The table below gives the ionisation energy and minimum direct gap of 13 films with (100) faces, all calculated with PBE in CP2K. For the geometries, I used structures that had been relaxed with PBEsol beforehand.

| crystal | crystal structure | film | ionisation energy (eV) | minimum direct gap (eV) |
|---|---|---|---|---|
| Al2O3(100) | C2/m | 5.7 Å | 7.2 | 4.333 |
| AlPO4(100) | I-4 | 10.1 Å | 8.3 | 3.942 |
| ZrO2(100) | P4_2/nmc | 3.6 Å | 6.2 | 3.700 |
| TiSiO4(100) | Cmmm | 6.2 Å | 7.8 | 3.484 |
| AlBN2(100) | Pmn2_1 | 9.9 Å | 5.2 | 2.983 |
| LiInO2(100) | I4_1/amd | 8.7 Å | 5.6 | 2.063 |
| ScInN2(100) | C2/m | 6.9 Å | 4.1 | 1.907 |
| Zn5Te4Se(100) | I-4 | 14.2 Å | 5.2 | 1.241 |
| YSc2InN4(100) | I-4m2 | 11.6 Å | 3.7 | 1.015 |
| In2O3(100) | Pbcn | 12.0 Å | 5.9 | 0.997 |
| Hg5TeSe2S2(100) | Imm2 | 4.3 Å | 5.1 | 0.919 |
| GaIn2As3(100) | Imm2 | 6.3 Å | 4.9 | 0.821 |
| Ca4SbAsO(100) | I4mm | 9.1 Å | 2.8 | 0.377 |

Broadly, the higher the ionisation energy, the larger the minimum direct gap, though the rule is not strict. There are exceptions, such as In2O3(100) compared with ScInN2(100). The ionisation energy is higher for In2O3(100), at 5.9 eV rather than 4.1 eV, and yet the minimum direct gap is smaller, at 0.997 eV rather than 1.907 eV. With an ionisation energy of 5.2 eV, AlBN2(100) is very close to Hg5TeSe2S2(100) at 5.1 eV. Their minimum direct gap is another matter, at 2.983 eV and 0.919 eV respectively. The minimum direct gap is largest for Al2O3(100), at 4.333 eV, and smallest for Ca4SbAsO(100), at 0.377 eV. If you take the 3 crystals that contain aluminium, their mean minimum direct gap comes to 3.753 eV, against 1.652 eV for the remainder.